**Calculated density and volume per atom of crystals of space group P4mm**

Using the unnamed code at the PBE level, we obtain the density and volume per atom of 14 crystals of space group P4mm, listed in the table. We compute the mean atomic mass from the formula rather than from the simulations.

```
crystal,density (g/cm³),mean atomic mass (u),volume per atom (Å³)
BiTe,8.52,168.3,32.79
SrNiPt3,12.47,146.3,19.49
CsI,4.25,129.9,50.78
BaPtPbSe3,7.49,129.4,28.68
TiTe3Se,3.85,101.9,43.95
HfWS3,6.16,91.7,24.72
Hf3TiO3,11.12,90.2,13.47
Ta2Si2O,9.98,86.8,14.45
WSi2,9.72,80.0,13.67
Ni2Si,6.65,48.5,12.11
NiF,5.12,38.8,12.60
Si2BBr,2.78,36.7,21.95
KNbO3,4.44,36.0,13.48
LiBC3,2.53,10.8,7.05
```

CsI gives the largest volume per atom, 50.78 Å³. At the other end, LiBC3 gives 7.05 Å³. The mean atomic mass and the volume per atom tend to move together: where the mean atomic mass is higher, the volume per atom is usually larger too. A case that does not fit is the comparison of Hf3TiO3 (mean atomic mass 90.2 u, volume per atom 13.47 Å³) with Si2BBr (mean atomic mass 36.7 u, volume per atom 21.95 Å³), where the higher mean atomic mass is accompanied by a smaller volume per atom. We expect PBE to overestimate volumes slightly, which makes the densities come out slightly low.